# Results for crystals that contain calcium: minimum direct gap and mean nearest-neighbour distance

The table below lists the minimum direct gap and mean nearest-neighbour distance of 10 crystals that contain calcium, which I calculated with PW91 in VASP.

| crystal | minimum direct gap (eV) | mean nearest-neighbour distance (Å) |
|---|---|---|
| Ca2ScNbO6 (P4/mmm) | 1.37 | 2.13 |
| CaC2 (I4/mmm) | 2.40 | 1.69 |
| Ca2TiSiO6 (Fm-3m) | 2.41 | 1.98 |
| CaPtF6 (R-3) | 2.50 | 2.01 |
| CaTe (rock salt) | 2.62 | 3.19 |
| SrCaTiSnO6 (Pmmm) | 2.94 | 2.14 |
| SrCaO2 (R-3m) | 3.61 | 2.49 |
| BaCaHf2O6 (P4/mmm) | 3.92 | 2.23 |
| CaCl2 (fluorite) | 4.88 | 2.92 |
| CaCl2 (Pnnm) | 5.37 | 2.76 |

At one end of the range in mean nearest-neighbour distance stands CaTe with 3.19 Å, at the other CaC2 with 1.69 Å. If I compare two crystals from the table, the one with the larger minimum direct gap more often than not has the larger mean nearest-neighbour distance.

I would point to BaCaHf2O6 and CaTe as a case that goes against this. Although BaCaHf2O6 has the larger minimum direct gap (3.92 eV, compared with 2.62 eV), its mean nearest-neighbour distance (2.23 Å) is smaller than that of CaTe (3.19 Å). Here is another case that does not fit. Compared with Ca2ScNbO6, Ca2TiSiO6 has the larger minimum direct gap, 2.41 eV against 1.37 eV, and still its mean nearest-neighbour distance is smaller: 1.98 Å as opposed to 2.13 Å. Whether all of these crystals can actually be made is not something these calculations reveal, and some are known only on paper.